# Results for point defects in crystals that contain tantalum: maximum gap near the Fermi level and defect formation energy

We calculated the maximum gap near the Fermi level and defect formation energy of 7 point defects in crystals that contain tantalum with r2SCAN in GPAW and give the results in the table.

| crystal | crystal structure | defect | max. gap near the Fermi level (eV) | defect formation energy (eV) |
|---|---|---|---|---|
| MgTaNbO6 | P4_2nm | Ta-on-Nb antisite, cell of 36 atoms | 3.011 | −0.7 |
| YScTa2O8 | P2 | H interstitial, cell of 25 atoms | 3.661 | 2.1 |
| LuScTa2O8 | C2 | Lu interstitial, cell of 25 atoms | 2.936 | 3.5 |
| K2TaNbO6 | Fm-3m | K vacancy, cell of 39 atoms | 2.506 | 4.8 |
| Ta2O5 | Pbam | O vacancy (site 1 of 3), cell of 27 atoms | 2.723 | 6.2 |
| LaTaO4 | P2_1/c | O vacancy (site 3 of 4), cell of 23 atoms | 2.704 | 6.7 |
| TaAgO3 | R-3c | Ta vacancy, cell of 39 atoms | 1.739 | 14.7 |

The largest maximum gap near the Fermi level in the set belongs to the H interstitial in YScTa2O8 at 3.661 eV, the smallest to the Ta vacancy in TaAgO3 at 1.739 eV. Sorting by defect formation energy roughly sorts by maximum gap near the Fermi level as well, but in the opposite direction. This does not hold for the H interstitial in YScTa2O8 against the Ta-on-Nb antisite in MgTaNbO6. With 2.1 eV its defect formation energy is higher than the −0.7 eV of the Ta-on-Nb antisite in MgTaNbO6, but its maximum gap near the Fermi level is larger: 3.661 eV compared with 3.011 eV.